# Crystals of space group Pmm2: band gap and density

What this table holds is the band gap and density of 11 crystals of space group Pmm2. None of it is measured: every value comes from PBE+D4 calculations run in CP2K 2026.2.

| crystal | band gap (eV) | density (g/cm³) |
|---|---|---|
| Ga3InAs4 | 0.000 | 5.3 |
| LaSbI2N2 | 0.000 | 5.5 |
| Al2In2SbAs2N | 0.000 | 5.2 |
| Al2CuAg | 0.000 | 6.4 |
| In6Sb3AsP2 | 0.000 | 5.3 |
| ZnCdTeSe | 0.593 | 5.6 |
| Al6Sb3AsP2 | 0.875 | 3.7 |
| ZnCdSeS | 0.946 | 5.0 |
| Al2In2AsP3 | 1.287 | 4.0 |
| Al2Ga2AsP3 | 1.391 | 3.6 |
| Al2GaInAsP3 | 1.436 | 3.8 |

Al2CuAg comes out with the highest density in the table, 6.4 g/cm³, while Al2Ga2AsP3 has the lowest, 3.6 g/cm³. On the whole, the larger the band gap, the lower the density, as a rule rather than without fail.

The tendency does not hold for every pair. ZnCdTeSe has the larger band gap (0.593 eV against 0.000 eV for Al2In2SbAs2N), yet its density of 5.6 g/cm³ is higher than that of Al2In2SbAs2N, at 5.2 g/cm³. Likewise, if you compare Al2In2AsP3 with Al6Sb3AsP2, you find that the band gap of Al2In2AsP3 is larger, at 1.287 eV versus 0.875 eV, but the density of Al2In2AsP3 (4.0 g/cm³) is higher than that of Al6Sb3AsP2 (3.7 g/cm³). Of the crystals here, 5 contain phosphorus. Their mean density is 4.1 g/cm³, against 5.5 g/cm³ for the others.